## Crystals that contain nitrogen: density, transverse speed of sound, shear modulus and maximum zone-centre phonon frequency without LO shift

The following values of the density, transverse speed of sound, shear modulus and maximum zone-centre phonon frequency without LO shift refer to 13 crystals that contain nitrogen and were obtained from PBEsol calculations performed with the unnamed plane-wave code.

| crystal | structure | density (g/cm³) | transverse speed of sound (km/s) | shear modulus (GPa) | max. phonon at Γ, no LO shift (cm⁻¹) |
|---|---|---|---|---|---|
| ZnH4SN2 | P2_1 | 2.69 | 2.5 | 17.0 | 3323.63 |
| Nb2V2CN3 | P3m1 | 7.32 | 5.4 | 213.5 | 679.11 |
| HfNb5N6 | P-6m2 | 9.51 | 4.6 | 203.2 | 659.68 |
| ZnAlNO | Pca2_1 | 4.61 | 4.1 | 75.7 | 742.09 |
| TaAlCN | P3m1 | 7.83 | 3.2 | 79.9 | 729.77 |
| TaN | NiAs type | 15.51 | 3.9 | 231.3 | 674.11 |
| HfTiCN | P4mm | 9.67 | 4.5 | 198.8 | 691.46 |
| ZrHfTi4N6 | C2/m | 7.48 | 4.9 | 182.0 | 584.37 |
| SrCuN | P6_3/mmc | 6.21 | 2.8 | 50.3 | 276.70 |
| Zn2GaNO2 | Cmc2_1 | 5.84 | 3.1 | 57.4 | 702.06 |
| TaNbN2 | Cmc2_1 | 11.77 | 4.5 | 243.2 | 583.86 |
| ZrWN | P3m1 | 11.67 | 3.3 | 124.5 | 560.72 |
| Si3N4 | P6_3/m | 3.18 | 6.1 | 117.9 | 1040.23 |

- In general, a higher shear modulus goes together with a higher density in this set, although the relation is not strict.
- One departure from this pattern concerns Nb2V2CN3 and ZrWN. The shear modulus of Nb2V2CN3 is higher (213.5 GPa against 124.5 GPa), while its density is lower (7.32 g/cm³ against 11.67 g/cm³).
- Si3N4 and SrCuN likewise depart from the tendency: Si3N4 has the higher shear modulus (117.9 GPa against 50.3 GPa), but its density of 3.18 g/cm³ is lower than that of SrCuN, which is 6.21 g/cm³.